# Table of density and volume per atom for crystals of space group Pmm2

What follows is a table of density and volume per atom for 8 crystals of space group Pmm2, computed with Quantum ESPRESSO at the LDA level. The mean atomic mass in the table is not a result of the calculations but follows directly from the chemical formula. With LDA, calculated volumes are usually a little smaller than the measured values, so the densities come out slightly high.

| crystal | density (g/cm³) | mean atomic mass (u) | volume per atom (Å³) |
|---|---|---|---|
| Al2B2PN3 | 3.315 | 18.57 | 9.302 |
| B4As2PN | 3.367 | 29.76 | 14.677 |
| AlGaSbAs | 4.868 | 73.35 | 25.021 |
| In4As3P | 5.561 | 89.38 | 26.686 |
| Li2ScTa | 5.618 | 59.95 | 17.719 |
| In4SbAs3 | 5.806 | 100.73 | 28.806 |
| GaBSbAs | 5.830 | 69.30 | 19.739 |
| Zr2HfTaNb4W4 | 12.664 | 137.41 | 18.017 |

Looking at the mean atomic mass and the volume per atom side by side, the two tend to increase together: a higher mean atomic mass mostly comes with a larger volume per atom. One departure from this trend is Zr2HfTaNb4W4: its mean atomic mass of 137.41 u is higher than that of AlGaSbAs (73.35 u), yet its volume per atom, 18.017 Å³, is smaller than the 25.021 Å³ of AlGaSbAs. The volume per atom is largest for In4SbAs3, with 28.806 Å³, and smallest for Al2B2PN3, with 9.302 Å³.